The following 7 crystals of space group P-62m are shown with density and formation energy. The calculations used PET-MAD-S 1.6 and were run in UPET. The mean atomic mass comes from the chemical formula, not from the calculations.

```
crystal     density (g/cm³)  mean atomic mass (u)  formation energy (eV/atom)
NaS                   2.054                    28                       −1.03
Rb5AuSe3              3.840                    96                       −0.99
CaAgAs                5.785                    74                       −0.90
LaInAu                9.813                   150                       −0.86
ZrRuB                 8.449                    68                       −0.77
ScAgGe                6.805                    75                       −0.61
Ga2InAu3C3           10.129                    98                        0.50
```

Of these crystals, Ga2InAu3C3 has the highest formation energy, at 0.50 eV/atom. NaS has the lowest formation energy, at −1.03 eV/atom. Crystals with a higher formation energy mostly have a higher density too. An exception is ScAgGe. It has a higher formation energy than LaInAu (−0.61 eV/atom and −0.86 eV/atom), yet a lower density (6.805 g/cm³ and 9.813 g/cm³).